Calculated volume per atom, band gap and density of crystals that contain strontium

The table covers 16 crystals that contain strontium. Its columns give the volume per atom, band gap and density, as calculated with LDA in ABINIT. The mean atomic mass is not a calculated result. It follows from the chemical formula.

| crystal | structure | volume per atom (Å³) | band gap (eV) | density (g/cm³) | mean atomic mass (u) |
|---|---|---|---|---|---|
| SrCaTi2O6 | Imm2 | 11.069 | 2.25 | 4.792 | 31.9 |
| SrCaF4 | P4/mmm | 13.816 | 6.98 | 4.080 | 33.9 |
| SrAl4 | I4/mmm | 21.066 | 0.00 | 3.083 | 39.1 |
| Sr2ZrTiO6 | P4mm | 12.657 | 2.02 | 5.383 | 41.0 |
| Sr2ZrTiO6 | Fm-3m | 12.519 | 2.49 | 5.443 | 41.0 |
| BaSrZrTiO6 | Pmm2 | 13.010 | 2.49 | 5.872 | 46.0 |
| SrCaHf2O6 | Imm2 | 12.569 | 4.12 | 7.672 | 58.1 |
| SrHfO3 | cubic perovskite | 13.264 | 3.75 | 7.865 | 62.8 |
| Sr4TeO3 | Pm-3m | 22.221 | 2.02 | 4.914 | 65.8 |
| SrHf2PbO6 | P4/mmm | 13.336 | 3.31 | 9.312 | 74.8 |
| Sr2TeO | P4/mmm | 27.204 | 1.39 | 4.866 | 79.7 |
| SrHgO2 | R-3m | 18.989 | 2.51 | 7.000 | 80.1 |
| SrRu2As2 | I4/mmm | 18.463 | 0.00 | 7.907 | 87.9 |
| Sr4Te3O | Pm-3m | 31.296 | 1.32 | 4.970 | 93.7 |
| SrCaTe2 | R-3m | 32.260 | 1.31 | 4.927 | 95.7 |
| SrHg | CsCl type | 28.569 | 0.00 | 8.376 | 144.1 |

Of the crystals in the table, SrCaTe2 has the largest volume per atom, at 32.260 Å³. SrCaTi2O6 has the smallest, at 11.069 Å³. Most crystals with a larger volume per atom also show a higher mean atomic mass. Compare SrCaF4 and SrCaHf2O6. The volume per atom is 13.816 Å³ for SrCaF4 and 12.569 Å³ for SrCaHf2O6. The mean atomic mass is 33.9 u for SrCaF4 and 58.1 u for SrCaHf2O6. So SrCaF4 has the larger volume per atom but the lower mean atomic mass. The 4 crystals that contain tellurium have a mean volume per atom of 28.245 Å³. The others have a mean of 15.777 Å³. With LDA, calculated band gaps usually fall below measured values.